## A table of crystals that contain tin: density, formation energy and volume per atom

Using SevenNet-l3i5 in SevenNet 0.13.0, we calculated the density, formation energy and volume per atom of 13 crystals that contain tin, and the results are collected in the table below. Unlike the other columns, the mean atomic mass was not calculated but simply read off the chemical formula.

| crystal | structure | density (g/cm³) | formation energy (eV/atom) | mean atomic mass (u) | volume per atom (Å³) |
|---|---|---|---|---|---|
| CuAuSnBi | P3m1 | 10.70 | −0.056 | 147 | 22.8 |
| CoCuSn8 | C222 | 7.50 | −0.038 | 107 | 23.7 |
| Sr2TaSnO6 | P4/mmm | 6.78 | −2.507 | 57 | 14.0 |
| NiPdSn8 | C222 | 7.72 | −0.169 | 111 | 24.0 |
| Si8Ge3Sn | P3m1 | 3.49 | 0.065 | 47 | 22.3 |
| Si2GeSn5 | Cm | 5.01 | 0.100 | 90 | 29.9 |
| HgGeSnO | R3m | 6.89 | −0.194 | 102 | 24.6 |
| SnCO4 | P4/nbm | 5.99 | −0.977 | 32 | 9.0 |
| BaSr3Sn2O8 | Cm | 5.73 | −2.365 | 55 | 15.9 |
| Ag3Au3Sn2 | R3m | 12.09 | −0.038 | 144 | 19.8 |
| HfSnS4 | I4_1/a | 5.50 | −0.817 | 71 | 21.4 |
| SnPbSO2 | P4/mmm | 7.44 | −0.854 | 78 | 17.4 |
| Ba2SrSn3O9 | P-3m1 | 6.62 | −2.179 | 57 | 14.4 |

No crystal in the table has a formation energy above that of Si2GeSn5, which comes to 0.100 eV/atom, and none falls below that of Sr2TaSnO6, at −2.507 eV/atom. A higher formation energy tends to go with a larger volume per atom in this table. The comparison of Si8Ge3Sn with HgGeSnO goes against the trend. With 0.065 eV/atom to −0.194 eV/atom, Si8Ge3Sn has the higher formation energy, but with 22.3 Å³ to 24.6 Å³, its volume per atom is the smaller of the two. Among the 3 crystals that contain strontium, the mean formation energy comes to −2.350 eV/atom, whereas the other crystals average −0.298 eV/atom.